**Table of electron affinity, ionisation energy and minimum direct gap for films with (010) faces**

The table below lists the electron affinity, ionisation energy and minimum direct gap I have calculated so far for 11 films with (010) faces, using LDA in GPAW. The starting point was a set of structures relaxed earlier with PBEsol.

| crystal | crystal structure | film | electron affinity (eV) | ionisation energy (eV) | minimum direct gap (eV) |
|---|---|---|---|---|---|
| Si5Ge(010) | Imm2 | 5.8 Å, H-capped | 3.5 | 4.84 | 1.38 |
| SrF2(010) | Pnma | 3.8 Å | 1.9 | 8.80 | 6.94 |
| NaHO(010) | P2_1/m | 6.7 Å | 1.8 | 4.40 | 2.76 |
| Al3InAs4(010) | Cm | 10.2 Å | 4.5 | 5.31 | 1.13 |
| AlIn4As2P3(010) | Cm | 4.2 Å | 3.8 | 5.48 | 1.71 |
| ZnBe2CdTe3Se(010) | Cm | 8.2 Å | 3.5 | 5.73 | 2.18 |
| Al3SbAsP(010) | Cm | 4.1 Å | 4.0 | 5.74 | 1.84 |
| GeSnO4(010) | Cmmm | 6.6 Å | 6.7 | 8.01 | 1.29 |
| CsGaSe3(010) | P2_1/c | 12.8 Å | 2.8 | 4.53 | 1.79 |
| Ga5Sb4As(010) | Cm | 8.5 Å | 4.0 | 4.68 | 0.90 |
| PbCl2(010) | Pnma | 9.0 Å | 3.6 | 6.95 | 3.34 |

GeSnO4(010) comes out with the largest electron affinity in the table, 6.7 eV, while the smallest electron affinity, 1.8 eV, belongs to NaHO(010). On the whole, a smaller minimum direct gap is mostly found in the crystals whose electron affinity is larger. The trend fails for Al3SbAsP(010) and Si5Ge(010). Al3SbAsP(010) leads in electron affinity, 4.0 eV to 3.5 eV, and yet its minimum direct gap of 1.84 eV is larger than the 1.38 eV of Si5Ge(010).